The density of states near the Fermi level and volume per atom of 13 crystals that contain phosphorus have been calculated with PBE, using VASP. The results are collected in the following table.

| crystal | structure | DOS within 0.2 eV of the Fermi level (states/eV per atom) | volume per atom (Å³) |
|---|---|---|---|
| Sc5PN4 | C2/m | 0.10 | 13.021 |
| TaMnP2 | P-3m1 | 0.52 | 14.400 |
| TaWMoP3 | Cm | 0.50 | 15.031 |
| Mo2AsP | P-6m2 | 0.46 | 15.425 |
| Mo2P | I4_1/amd | 1.36 | 15.611 |
| TaNbP2 | Imm2 | 0.18 | 15.965 |
| Al4SbPN2 | P3m1 | 0.21 | 16.377 |
| MgGa2P2 | P6_3/mmc | 0.06 | 19.692 |
| CaNiPCl | I-4m2 | 0.64 | 20.494 |
| Cu2GeBiP | P4mm | 0.34 | 20.741 |
| P2Te2O | P4/nmm | 0.30 | 21.058 |
| AlSb2P3 | P-6m2 | 0.32 | 25.445 |
| Ga3Sb2As4P | R3m | 0.24 | 27.744 |

For Ga3Sb2As4P a volume per atom of 27.744 Å³ was obtained, the largest in the set, and for Sc5PN4 one of 13.021 Å³, the smallest. No clear relation between the density of states near the Fermi level and the volume per atom is seen in this table. The mean volume per atom is 23.189 Å³ for the 3 crystals that contain antimony and 17.144 Å³ for all others. No conclusion can be drawn from such calculations as to whether each of these crystals can be made, and some have been described only on paper.